# Crystals of four elements: Poisson's ratio, longitudinal speed of sound, shear modulus and effective electron mass

For 8 crystals of four elements, Poisson's ratio, longitudinal speed of sound, shear modulus and effective electron mass were calculated with PBEsol using the unnamed code. The results are given below.

| crystal | Poisson's ratio | longitudinal speed of sound (km/s) | shear modulus (GPa) | electron mass (mₑ) |
|---|---|---|---|---|
| AlGa2Sb2As (C222_1) | 0.255 | 4.501 | 33.6 | 0.03 |
| LuScV2O8 (I-4m2) | 0.344 | 6.593 | 53.2 | 1.07 |
| CsK3I2Cl2 (I4/mmm) | 0.288 | 2.745 | 6.6 | 0.37 |
| MgGeAsP (I2_12_12_1) | 0.308 | 5.214 | 27.4 | 0.15 |
| ZnAg2SiS4 (Pmn2_1) | 0.358 | 4.731 | 22.3 | 0.19 |
| LaLuAl2O6 (P-3m1) | 0.328 | 6.457 | 67.0 | 0.38 |
| Al3CuAs2Se2 (P-4m2) | 0.300 | 5.251 | 33.5 | 0.12 |
| SrAgBiSe3 (P2_1/m) | 0.287 | 3.284 | 21.6 | 0.24 |

Crystals with a higher shear modulus tend to have a higher longitudinal speed of sound as well. Compared with MgGeAsP, AlGa2Sb2As has a higher shear modulus (33.6 GPa against 27.4 GPa) but a lower longitudinal speed of sound (4.501 km/s against 5.214 km/s), contrary to the tendency. The highest shear modulus in the table belongs to LaLuAl2O6 (67.0 GPa), the lowest to CsK3I2Cl2 (6.6 GPa). Averaged over the 3 entries that contain aluminium, the shear modulus is 44.7 GPa, compared with 26.2 GPa for the rest.